### Results for films with (100) faces: ionisation energy, electron affinity, band gap and mean nearest-neighbour distance

We ran r2SCAN+D3(BJ) calculations in the unnamed plane-wave code for 17 films with (100) faces. The table gives the resulting ionisation energy, electron affinity, band gap and mean nearest-neighbour distance for each of them.

```
crystal         crystal structure    film  ionisation energy (eV)  electron affinity (eV)  band gap (eV)  mean nearest-neighbour distance (Å)
CdSO4(100)                 Pmn2_1   6.5 Å                     7.9                     4.3           3.66                                1.600
SrCaO4(100)                  I422  12.1 Å                     4.0                     1.0           2.93                                1.822
Ga2O3(100)                   Pbcn  11.0 Å                     6.8                     3.8           2.98                                1.903
ZrTiO4(100)                 I-4m2   7.8 Å                     7.0                     3.6           3.42                                1.906
ZrHfO4(100)                  Pmmn   5.4 Å                     4.9                     1.9           3.05                                2.065
GaAlN2(100)                 P-4m2   7.9 Å                     5.7                     3.4           2.28                                1.863
Ag2SnSeS2(100)             Cmc2_1  12.2 Å                     5.6                     4.4           1.21                                2.433
ZnP2(100)                  Pna2_1   4.6 Å                     5.2                     3.4           1.80                                2.213
LaScO3(100)                  Pnma   8.6 Å                     5.9                     1.9           4.06                                2.116
SiC(100)                     C2/m  19.9 Å                     4.2                     3.5           0.69                                1.734
KLaHf2O6(100)               I-42m   5.7 Å                     5.5                     1.3           4.18                                2.095
ZnO(100)                 P4_2/mnm   5.5 Å                     5.5                     3.6           1.81                                1.860
SnO2(100)                  rutile   9.7 Å                     8.4                     6.2           2.24                                2.025
BaCdPF(100)                P4/nmm  10.9 Å                     3.7                     2.5           1.21                                2.584
BaBiClO2(100)                Cmcm   8.7 Å                     4.8                     2.7           2.13                                2.421
HfO2(100)                P4_2/nmc   8.9 Å                     5.3                     1.6           3.76                                2.049
ScZrTaO6(100)              P4_2nm   7.2 Å                     7.9                     4.0           3.87                                1.956
```

SnO2(100) has the largest electron affinity of all entries (6.2 eV), while SrCaO4(100) has the smallest (1.0 eV). On the whole, a larger electron affinity tends to come with a higher ionisation energy. An exception: SiC(100) has an electron affinity of 3.5 eV and LaScO3(100) one of 1.9 eV, so the electron affinity of SiC(100) is larger. Even so, the ionisation energy of SiC(100) (4.2 eV) is lower than that of LaScO3(100) (5.9 eV). The 3 crystals that contain hafnium have a mean electron affinity of 1.6 eV, while the others average 3.5 eV.